Each row is one of 9 point defects in crystals that contain magnesium. The columns hold the distance to the site's neighbours, maximum gap near the Fermi level and maximum atomic spin moment. We calculated them in the unnamed code with HSE06.

| crystal | crystal structure | defect | mean distance to neighbours (Å) | max. gap near the Fermi level (eV) | max. spin moment of an atom (μB) |
|---|---|---|---|---|---|
| MgWO4 | P2/c | 25% Cu | 2.1000 | 3.1 | 0.810 |
| MgSiO3 | C2/c | B-doped, cell of 40 atoms | 1.4945 | 4.3 | 0.678 |
| MgO | rock salt | Pd-doped, cell of 54 atoms | 2.1993 | 3.3 | 1.361 |
| MgSiN2 | Pna2_1 | Na-doped, cell of 32 atoms | 2.2997 | 3.9 | 0.471 |
| La2MgHfO6 | P2_1/c | 8.33% N | 2.3399 | 2.9 | 0.708 |
| MgAl2O4 | Cmcm | Zn-doped, cell of 70 atoms | 2.0479 | 5.6 | 0.577 |
| MgTi2O5 | Cmcm | V-doped, cell of 48 atoms | 1.9532 | 3.4 | 0.793 |
| MgTe | R3m | Bi-doped, cell of 42 atoms | 2.9086 | 1.5 | 0.322 |
| Mg2PN3 | Cmc2_1 | In-doped, cell of 48 atoms | 2.3115 | 2.8 | 0.173 |

The maximum gap near the Fermi level spans a range from 1.5 eV for Bi-doped MgTe to 5.6 eV for Zn-doped MgAl2O4. The maximum gap near the Fermi level and the distance to the site's neighbours mostly move in opposite directions here. Where the maximum gap near the Fermi level is larger, the distance to the site's neighbours is usually smaller. Compare Na-doped MgSiN2 with MgWO4 with 25% Cu. The maximum gap near the Fermi level is 3.9 eV for Na-doped MgSiN2 and 3.1 eV for MgWO4 with 25% Cu. By the tendency, you would expect the opposite of what we find: the distance to the site's neighbours of Na-doped MgSiN2 is larger, 2.2997 Å against 2.1000 Å. The mean maximum gap near the Fermi level is 3.8 eV for the 6 crystals that contain oxygen. It is 2.7 eV for all the others.